Table of surface energy and mean nearest-neighbour distance for films with (010) faces

Calculations with SevenNet-0 in SevenNet give the surface energy and mean nearest-neighbour distance of 7 films with (010) faces. The table collects the results.

| crystal | crystal structure | film | surface energy (J/m²) | mean nearest-neighbour distance (Å) |
|---|---|---|---|---|
| NbW(010) | Cmmm | 15.9 Å | 2.65 | 2.7456 |
| TaNbAl6(010) | C2/m | 5.7 Å | 1.51 | 2.7080 |
| NiPdSi2(010) | Pmn2_1 | 5.3 Å | 1.09 | 2.3876 |
| Zn2SeS(010) | Pmc2_1 | 6.8 Å | 0.31 | 2.3648 |
| CoNiSiGe(010) | P2_1/m | 9.7 Å | 1.38 | 2.2832 |
| BaCuF4(010) | Cmc2_1 | 21.4 Å | 0.27 | 2.1193 |
| Al2Ga2AsN3(010) | Cm | 5.1 Å | 0.53 | 1.9476 |

At the top of the range lies NbW(010), with a surface energy of 2.65 J/m². At the bottom lies BaCuF4(010), with 0.27 J/m². On the whole, the mean nearest-neighbour distance is larger where the surface energy is higher. This is a tendency, not a law. Not every pair follows this. CoNiSiGe(010) has a surface energy of 1.38 J/m², and NiPdSi2(010) one of 1.09 J/m². The mean nearest-neighbour distance of CoNiSiGe(010) is smaller, however, at 2.2832 Å compared with 2.3876 Å.